Crystals that contain tin: effective hole mass and minimum direct gap

We calculated the effective hole mass and minimum direct gap of 9 crystals that contain tin. The method was LDA, and the program was VASP 6.6.1. The crystal structures were relaxed beforehand with rVV10. The mean atomic mass is derived from the formula of each crystal. It is not an output of the calculations.

```
crystal,structure,hole mass (mₑ),minimum direct gap (eV),mean atomic mass (u)
Ge4Sn4TeSe7,Pm,0.46,0.65,90.4
Sn4TeSeS2,Pm,0.91,0.75,93.2
Sn2S3,Pnma,0.78,0.51,66.7
Sn3Se2S4,P-3m1,0.67,0.78,71.4
HfGe3Sn2O9,P4mm,1.53,2.13,51.9
SrSnO2,Cmc2_1,0.43,0.89,59.6
GeSnO2,Cmc2_1,1.11,2.05,55.8
Ge4SnTe4S,R3m,0.30,0.69,95.2
MgGeSn2O4,Pm,1.14,1.96,49.8
```

Of all crystals listed, HfGe3Sn2O9 has the largest minimum direct gap (2.13 eV). Sn2S3 has the smallest minimum direct gap (0.51 eV). Mean atomic mass and minimum direct gap tend to move in opposite directions. Where the mean atomic mass is higher, the minimum direct gap is usually smaller. Sn4TeSeS2 and Sn2S3 run against this trend. Sn4TeSeS2 has the higher mean atomic mass (93.2 u against 66.7 u). Yet its minimum direct gap is larger, at 0.75 eV against 0.51 eV. The mean minimum direct gap is 1.76 eV for the 4 crystals that contain oxygen. It is 0.68 eV for all other crystals listed.